Computed minimum direct gap, ionisation energy and electron affinity for sheets that contain antimony

For 7 sheets that contain antimony, I calculated the minimum direct gap, ionisation energy and electron affinity with LDA as implemented in SIESTA. The results are collected in the following table. All calculations used structures that had previously been relaxed with PBE+D3(BJ).

| crystal | form | minimum direct gap (eV) | ionisation energy (eV) | electron affinity (eV) |
|---|---|---|---|---|
| ScSbTe3 | 3 layers | 0.65 | 5.434 | 5.19 |
| BiSbSe3 | single layer | 1.12 | 5.866 | 5.18 |
| BiSb3Te3Se3 | 2 layers | 0.47 | 5.074 | 5.04 |
| BiSbTe2Se | 3 layers | 0.33 | 5.067 | 4.75 |
| BiSbTe3 | 2 layers | 0.50 | 5.072 | 4.61 |
| Bi5SbTe9 | single layer | 1.17 | 5.441 | 4.49 |
| Sb2Se3 | 2 layers | 0.85 | 5.202 | 4.49 |

The ionisation energy and the minimum direct gap mostly rise together in this table: a higher ionisation energy usually goes with a larger minimum direct gap. The tendency does not hold for ScSbTe3 and Sb2Se3. The ionisation energy of ScSbTe3 is higher (5.434 eV, against 5.202 eV for Sb2Se3). Its minimum direct gap is smaller (0.65 eV, against 0.85 eV).